For 11 crystals that contain vanadium, the formation energy and effective hole mass were calculated in SIESTA 5.4.2 with PBEsol, and the table collects the results.

```
crystal,structure,formation energy (eV/atom),hole mass (mₑ)
Sr2VAlO6,Fm-3m,-3.0982,1.1
Sr2VGaO6,Fm-3m,-2.7759,1.1
TaNbV2O10,Pm,-2.6179,2.9
NbVWO8,Cm,-2.5233,2.1
V2MoO8,Cmm2,-2.2195,1.9
VGaO4,Cmmm,-2.1410,1.8
V2CdHgO7,C2,-1.9318,1.7
VTl3SeS3,R3m,-0.6396,0.8
VCoSi,half-Heusler,-0.5905,0.7
VTl3Se3S,R3m,-0.5674,0.7
VGaC2,P6_3mc,0.4397,0.5
```

TaNbV2O10 had the largest effective hole mass, 2.9 mₑ, and VGaC2 the smallest, 0.5 mₑ. Where the formation energy was higher, the effective hole mass was usually smaller.

A counterexample was V2MoO8 compared with Sr2VAlO6. Its formation energy of -2.2195 eV/atom exceeded the -3.0982 eV/atom of Sr2VAlO6, but its effective hole mass of 1.9 mₑ was larger than the 1.1 mₑ of Sr2VAlO6. VGaO4 and Sr2VGaO6 likewise departed from the tendency. With -2.1410 eV/atom, VGaO4 had a higher formation energy than Sr2VGaO6, which had -2.7759 eV/atom, but the effective hole mass of VGaO4 (1.8 mₑ) was larger than that of Sr2VGaO6 (1.1 mₑ).